# Formation energy and volume per atom in a set of crystals with the half-Heusler structure that contain antimony

For 6 crystals with the half-Heusler structure that contain antimony, the formation energy and volume per atom were calculated with PET-OMat-S+D3(BJ) using UPET, and the results are collected in the table below.

```
crystal  formation energy (eV/atom)  volume per atom (Å³)
LuNiSb                        −0.92                 19.66
NbFeSb                        −0.37                 17.09
VFeSb                         −0.24                 15.60
NbRuSb                        −0.38                 19.23
TaFeSb                        −0.33                 17.06
TiCoSb                        −0.70                 16.42
```

The largest volume per atom in the table belongs to LuNiSb (19.66 Å³). The smallest volume per atom belongs to VFeSb (15.60 Å³). Taken as a whole, the table suggests that a lower formation energy usually accompanies a larger volume per atom.

An exception is NbFeSb compared with TiCoSb: although the volume per atom of NbFeSb is larger (17.09 Å³ against 16.42 Å³), its formation energy is higher (−0.37 eV/atom against −0.70 eV/atom). Moving down the group within the series VFeSb 15.60 Å³, NbFeSb 17.09 Å³, TaFeSb 17.06 Å³, the volume per atom goes up at some steps and down at others. Splitting the table, the 3 entries that contain iron average 16.58 Å³ in volume per atom, compared with 18.44 Å³ for the others.